Table of work function, surface energy, band gap and mean nearest-neighbour distance for films that contain sodium

The table contains 11 films that contain sodium together with their work function, surface energy, band gap and mean nearest-neighbour distance, which were calculated with PBE in VASP.

| crystal | crystal structure | film | work function (eV) | surface energy (J/m²) | band gap (eV) | mean nearest-neighbour distance (Å) |
|---|---|---|---|---|---|---|
| NaIn(110) | CsCl type | 10.7 Å | 2.779 | 0.2 | 0.00 | 3.25 |
| NaHg(001) | Cmcm | 5.3 Å | 2.751 | 0.2 | 0.00 | 3.16 |
| NaBi(110) | P4/mmm | 12.2 Å | 3.525 | 0.3 | 0.00 | 3.37 |
| Na2Au(100) | I4/mcm | 11.1 Å | 2.447 | 0.3 | 0.00 | 2.95 |
| Na2AgSn(10-10) | P6_3/mmc | 4.2 Å | 2.878 | 0.4 | 0.00 | 2.93 |
| Na2LiSn(10-10) | P6_3/mmc | 13.0 Å | 2.953 | 0.5 | 0.00 | 2.94 |
| NaTmO2(001) | I4_1/amd | 7.7 Å | 3.816 | 0.7 | 0.00 | 2.24 |
| NaYZnN2(100) | I4mm | 3.5 Å | 2.005 | 0.8 | 0.00 | 1.96 |
| NaMo3S3(0001) | P6_3/m | 11.1 Å | 4.476 | 1.0 | 0.00 | 2.55 |
| NaInO2(10-10) | R-3m | 4.7 Å | 4.171 | 1.5 | 0.00 | 2.13 |
| NaCoO2(11-20) | R-3m | 7.3 Å | 3.358 | 1.6 | 0.00 | 2.00 |

The largest mean nearest-neighbour distance in the table was found for NaBi(110), at 3.37 Å, while the smallest mean nearest-neighbour distance was that of NaYZnN2(100), at 1.96 Å. I found that a higher surface energy usually went together with a smaller mean nearest-neighbour distance. The trend was broken by NaBi(110) and NaHg(001): although the surface energy of NaBi(110) (0.3 J/m²) was higher than that of NaHg(001) (0.2 J/m²), its mean nearest-neighbour distance (3.37 Å) was larger than that of NaHg(001) (3.16 Å).